### Table of mean nearest-neighbour distance and surface energy for films that contain magnesium

The table below lists the mean nearest-neighbour distance and surface energy of 18 films that contain magnesium, calculated with PBEsol in VASP.

| crystal | crystal structure | film | mean nearest-neighbour distance (Å) | surface energy (J/m²) |
|---|---|---|---|---|
| MgCdO2(10-10) | R-3m | 4.5 Å | 2.007 | 1.592 |
| MgTiO3(0001) | R-3 | 4.6 Å | 1.899 | 1.177 |
| Mg2Cu(010) | Fddd | 8.9 Å | 2.590 | 1.087 |
| MgAl4(010) | P-1 | 4.7 Å | 2.785 | 1.050 |
| CaMgSi(11-20) | P-6m2 | 6.9 Å | 2.771 | 1.000 |
| Mg2ZnNiSn2(11-20) | R3m | 8.7 Å | 2.579 | 0.986 |
| MgAlGaO4(11-20) | R3m | 6.3 Å | 1.855 | 0.934 |
| LaMgAg2(110) | Heusler | 10.1 Å | 2.901 | 0.863 |
| Mg5Pb(10-10) | P-62m | 14.5 Å | 3.134 | 0.814 |
| NaMgSb(101) | P4/nmm | 11.8 Å | 2.935 | 0.663 |
| MgHgO2(11-20) | P3m1 | 8.4 Å | 1.987 | 0.643 |
| Mg3Cd(111) | Cu3Au type | 5.1 Å | 3.104 | 0.629 |
| Mg5SeS4(11-20) | R3m | 6.0 Å | 2.400 | 0.622 |
| MgCd3(0001) | P6_3/mmc | 7.5 Å | 3.061 | 0.579 |
| MgWO4(110) | I4_1/amd | 9.5 Å | 1.836 | 0.536 |
| BaMg2(10-10) | P6_3/mmc | 17.0 Å | 3.321 | 0.519 |
| Mg2ZnSnO4(110) | I4mm | 4.3 Å | 2.000 | 0.473 |
| MgZn3SeS3(010) | Cm | 7.8 Å | 2.304 | 0.437 |

No clear connection between the surface energy and the mean nearest-neighbour distance can be seen among these crystals. Of all entries, MgWO4(110) has the smallest mean nearest-neighbour distance at 1.836 Å, and BaMg2(10-10) the largest at 3.321 Å.